### Crystals that contain oxygen: band gap and formation energy

For 11 crystals that contain oxygen, band gap and formation energy were calculated with PBE, using GPAW. The table gives the results. Usually, PBE gives band gaps smaller than those measured.

```
crystal,band gap (eV),formation energy (eV/atom)
Zn6B2C3O3 (Pmm2),0.0,-0.062
AlCuO2 (P4mm),0.0,-1.262
MnIn2FeO6 (P-6m2),0.0,-1.462
V2CdO6 (C2/m),2.5,-2.055
Sc2SnPbO6 (P4/mmm),0.0,-1.893
HfPbO3 (cubic perovskite),2.4,-2.466
SrCaHfTiO6 (F-43m),2.5,-3.153
HfTiW2O8 (Pmma),0.0,-2.422
Al5In3O12 (P1),2.7,-2.328
BaSrHf2O6 (P4/nbm),3.8,-3.307
Na2CoSiO4 (C2/m),0.2,-1.714
```

As a rule, where the band gap is larger, the formation energy is lower. Against the trend, Na2CoSiO4 has a larger band gap than HfTiW2O8, 0.2 eV against 0.0 eV, and a formation energy that is higher, -1.714 eV/atom against -2.422 eV/atom. Of the crystals listed, 4 contain hafnium. For them the formation energy averages -2.837 eV/atom. The remaining crystals average -1.539 eV/atom.